The table holds calculated ionisation energy, minimum direct gap and electron affinity. It covers 8 films that contain oxygen. The calculations used rSCAN in VASP. The atomic positions and cells were relaxed with PBE before this step.

```
crystal,crystal structure,film,ionisation energy (eV),minimum direct gap (eV),electron affinity (eV)
ZrO2(100),I4_1/amd,10.1 Å,6.8,4.420,2.7
Y2O3(010),Pbcn,11.6 Å,5.7,3.359,2.4
MgO(10-10),P6_3/mmc,9.1 Å,5.6,3.574,2.0
HfO2(010),Pca2_1,5.1 Å,7.6,4.005,3.7
ZrHfSeO3(010),–,"10 Å, Se at the surface",6.8,2.478,4.6
BaWO4(001),I4_1/a,12.9 Å,7.3,4.815,2.5
SiGeO4(100),Cmmm,15.3 Å,8.4,3.111,5.3
Zr2Ti2SeO7(100),–,"8 Å, Se at the surface",7.4,2.767,4.6
```

In most cases a higher ionisation energy goes with a larger electron affinity. This is a tendency, not a law. Not every pair fits. For HfO2(010) the ionisation energy is 7.6 eV and the electron affinity is 3.7 eV. For ZrHfSeO3(010) they are 6.8 eV and 4.6 eV. The electron affinity of HfO2(010) is smaller, although its ionisation energy is higher.